Effective electron mass and minimum direct gap of crystals of four elements

The effective electron mass and minimum direct gap of 11 crystals of four elements are shown below. They were computed with GPAW at the PBEsol level. Before the calculations, all structures were relaxed with PBE. Calculations of this kind do not show whether all of these crystals can be made. Some of them exist only on paper.

```
crystal             electron mass (mₑ)  minimum direct gap (eV)
Zn3CdTe3S (Pmm2)                 0.073                      0.5
Mg2Cd2TeSe3 (P3m1)               0.109                      0.8
MgPbSeS (R3m)                    0.273                      1.0
Li2NbBiO6 (R-3)                  0.735                      1.6
TiZn2SnO6 (C2/m)                 0.364                      2.0
Ca2TaAlO6 (P4/mmm)               0.402                      2.2
KLaTi2O6 (Amm2)                  0.971                      2.5
Zn3Be3Se2S4 (Cm)                 0.207                      2.7
La2MgTiO6 (P2_1/c)               2.170                      3.2
LaYBr3Cl3 (P-6)                  2.289                      3.4
MgAs2H4O8 (P-1)                  0.545                      3.6
```

The effective electron mass and the minimum direct gap tend to rise together. A larger effective electron mass usually goes with a larger minimum direct gap. Li2NbBiO6 and Zn3Be3Se2S4 are an exception. Li2NbBiO6 has the larger effective electron mass (0.735 mₑ against 0.207 mₑ). Yet its minimum direct gap is smaller, at 1.6 eV against 2.7 eV. The comparison of KLaTi2O6 with MgAs2H4O8 also runs against the tendency. The effective electron mass of KLaTi2O6 is 0.971 mₑ, and that of MgAs2H4O8 is 0.545 mₑ. The minimum direct gap of KLaTi2O6, however, is smaller, at 2.5 eV compared with 3.6 eV. The smallest minimum direct gap is found for Zn3CdTe3S, with 0.5 eV. The largest is found for MgAs2H4O8, with 3.6 eV. The mean minimum direct gap is 3.0 eV for the 3 crystals that contain lanthanum. It is 1.8 eV for the rest.